Calculations with LDA in GPAW 26.7.0 gave the density of states near the Fermi level and Fermi velocity of the 8 crystals that contain carbon listed here. Structural relaxation had been carried out earlier with a different method, r2SCAN+rVV10. The mean atomic mass listed for each crystal followed from its formula and was not computed.

| crystal | mean atomic mass (u) | DOS within 0.2 eV of the Fermi level (states/eV per atom) | mean Fermi velocity (×10⁵ m/s) |
|---|---|---|---|
| Te2C (CdI2 type) | 89.07 | 0.63 | 6.70 |
| Se2C (CdI2 type) | 56.65 | 0.58 | 5.93 |
| Ge2PbC (P3m1) | 91.12 | 0.48 | 6.87 |
| Ge2SnC (P3m1) | 69.00 | 0.43 | 7.38 |
| HfSiC2 (Pmm2) | 57.65 | 0.38 | 5.83 |
| GePbC2 (R3m) | 75.96 | 0.36 | 4.89 |
| SiGe2C (P3m1) | 46.34 | 0.33 | 7.50 |
| SiSnC2 (Pmm2) | 42.70 | 0.33 | 6.10 |

The Fermi velocity and the density of states near the Fermi level showed no evident connection among these crystals. For Se2C the Fermi velocity came to 5.93 ×10⁵ m/s and for HfSiC2 to 5.83 ×10⁵ m/s, almost the same, yet the density of states near the Fermi level was 0.58 states/eV per atom for Se2C and 0.38 states/eV per atom for HfSiC2.